**Computed change in volume per atom and substitution energy of selected silicon-doped crystals**

The table lists the change in volume per atom and substitution energy of 10 silicon-doped crystals, calculated with r2SCAN in the unnamed code.

| crystal | crystal structure | defect | change in volume (%) | substitution energy (eV) |
|---|---|---|---|---|
| ScGa2N3 | P6_3mc | Si-doped, cell of 48 atoms | 2.8 | 4.4 |
| Al3Ga4As7 | R3m | Si-doped, cell of 42 atoms | 0.0 | 2.2 |
| AlPt | P2_13 | Si-doped, cell of 32 atoms | -0.2 | 1.0 |
| BaIn2O4 | P2_1/m | Si-doped, cell of 28 atoms | -1.9 | -0.1 |
| RuO2 | P4_2/mnm | Si-doped, cell of 24 atoms | 5.1 | 5.2 |
| CrMoCN | P-6m2 | Si-doped, cell of 32 atoms | 3.3 | 2.4 |
| Rb3As | P6_3/mmc | Si-doped, cell of 24 atoms | 1.9 | 2.9 |
| Th2GaH4 | I4/mcm | Si-doped, cell of 42 atoms | -0.5 | -0.1 |
| GaInN2 | Cm | Si-doped, cell of 36 atoms | -0.5 | -0.4 |
| AlCo | CsCl type | Si-doped, cell of 32 atoms | -0.7 | 0.2 |

A higher substitution energy is mostly accompanied by a larger change in volume per atom. For Si-doped BaIn2O4 and Si-doped GaInN2 the trend does not hold: Si-doped BaIn2O4 has the higher substitution energy (-0.1 eV, -0.4 eV for Si-doped GaInN2), and its change in volume per atom of -1.9 % is smaller than the -0.5 % of Si-doped GaInN2. The highest substitution energy is found for Si-doped RuO2, the lowest substitution energy for Si-doped GaInN2.